Here are 9 crystals that contain selenium with their mean nearest-neighbour distance and maximum atomic spin moment. Every value was computed with PBE+D3(BJ), and the runs were done in GPAW.

<table>
<tr><th>crystal</th><th>structure</th><th>mean nearest-neighbour distance (Å)</th><th>max. spin moment of an atom (μB)</th></tr>
<tr><td>VGaSe2S2</td><td>Pm</td><td>2.39</td><td>0.332</td></tr>
<tr><td>TiReSe2S2</td><td>P-6m2</td><td>2.47</td><td>0.328</td></tr>
<tr><td>Nb3VSe4S4</td><td>P3m1</td><td>2.49</td><td>0.805</td></tr>
<tr><td>Cr4Te3Se</td><td>P4mm</td><td>2.51</td><td>0.383</td></tr>
<tr><td>VPtTe2Se2</td><td>Cm</td><td>2.52</td><td>1.009</td></tr>
<tr><td>NbVSe4</td><td>P-6m2</td><td>2.54</td><td>0.897</td></tr>
<tr><td>VSnSe4</td><td>P-3m1</td><td>2.61</td><td>1.283</td></tr>
<tr><td>Zr2VSnSe8</td><td>P-3m1</td><td>2.65</td><td>1.312</td></tr>
<tr><td>YVSe4</td><td>P-6m2</td><td>2.68</td><td>0.994</td></tr>
</table>

The maximum atomic spin moment spans from 0.328 μB for TiReSe2S2 up to 1.312 μB for Zr2VSnSe8. Crystals with a larger maximum atomic spin moment mostly have a larger mean nearest-neighbour distance as well, though the trend is not strict. Not every crystal fits, though. VSnSe4 has a maximum atomic spin moment of 1.283 μB against 0.994 μB for YVSe4, but its mean nearest-neighbour distance, at 2.61 Å, is smaller than the 2.68 Å of YVSe4. The mean maximum atomic spin moment is 0.488 μB among the 3 crystals that contain sulfur and 0.980 μB among the rest.